Computed volume per atom and band gap of crystals that contain selenium

We consider 11 crystals that contain selenium. Their volume per atom and band gap were computed in the unnamed plane-wave code at the PBE+D3(BJ)-ATM level and are listed below. The mean atomic mass in the table was not computed. It is fixed by the chemical formula.

| crystal | structure | volume per atom (Å³) | mean atomic mass (u) | band gap (eV) |
|---|---|---|---|---|
| NaLiSe2 | P3m1 | 21.564 | 47.0 | 0.3 |
| GaTlSeS | P3m1 | 25.787 | 96.3 | 0.0 |
| GaInSeS | P3m1 | 25.375 | 73.9 | 0.5 |
| W2Te3Se | P3m1 | 23.371 | 138.2 | 0.7 |
| VSe | Cmcm | 17.002 | 65.0 | 0.4 |
| ZrTiSe2S2 | P3m1 | 21.462 | 60.2 | 0.0 |
| GaAgSeS | P3m1 | 23.683 | 72.2 | 0.0 |
| GaCuSeS | P3m1 | 21.294 | 61.1 | 0.0 |
| In2SeS | P-3m1 | 28.056 | 85.2 | 0.6 |
| NbCu3Se3S | R3m | 21.396 | 69.1 | 1.4 |
| AlGaIn2Se6 | P-6m2 | 24.581 | 80.0 | 0.0 |

Of all entries, In2SeS has the largest volume per atom (28.056 Å³). At the other end stands VSe, with 17.002 Å³. Crystals with a larger volume per atom tend to have a higher mean atomic mass as well. The rule is not strict. NaLiSe2 is an exception. Its volume per atom is larger than that of VSe (21.564 Å³ against 17.002 Å³). Yet its mean atomic mass, 47.0 u, is lower than that of VSe, 65.0 u. Another exception appears when GaInSeS is compared with W2Te3Se. GaInSeS has a larger volume per atom (25.375 Å³ against 23.371 Å³). Its mean atomic mass is still lower (73.9 u against 138.2 u).